Using the unnamed code, the density of states near the Fermi level, change in volume per atom and distance to the site's neighbours of the 6 silver-doped crystals that contain molybdenum collected in this table were computed with r2SCAN.

```
crystal    crystal structure                      defect  DOS within 0.4 eV of the Fermi level (states/eV per atom)  change in volume (%)  mean distance to neighbours (Å)
PtMo3                  Pm-3n  Ag-doped, cell of 32 atoms                                                      0.940                 0.226                             2.80
Ir3Mo               P6_3/mmc  Ag-doped, cell of 24 atoms                                                      0.639                 0.726                             2.77
Mo                       bcc  Ag-doped, cell of 32 atoms                                                      0.617                 0.292                             2.80
ZrWMo2Si4               Pmm2  Ag-doped, cell of 32 atoms                                                      0.463                 0.235                             2.58
Al3Ru4Mo              I4/mmm  Ag-doped, cell of 32 atoms                                                      0.274                 0.955                             2.70
MoP2                  Cmc2_1  Ag-doped, cell of 36 atoms                                                      0.210                 1.533                             2.61
```

- Moving to entries with a higher density of states near the Fermi level, one usually finds that the change in volume per atom is smaller.
- One deviation concerns Ag-doped Ir3Mo and Ag-doped ZrWMo2Si4, where the density of states near the Fermi level is higher for Ag-doped Ir3Mo (0.639 states/eV per atom, compared with 0.463 states/eV per atom for Ag-doped ZrWMo2Si4) but the change in volume per atom of Ag-doped Ir3Mo (0.726 %) is larger than that of Ag-doped ZrWMo2Si4 (0.235 %).
- Of all entries, Ag-doped MoP2 has the lowest density of states near the Fermi level at 0.210 states/eV per atom, whereas Ag-doped PtMo3 reaches 0.940 states/eV per atom, the highest density of states near the Fermi level listed.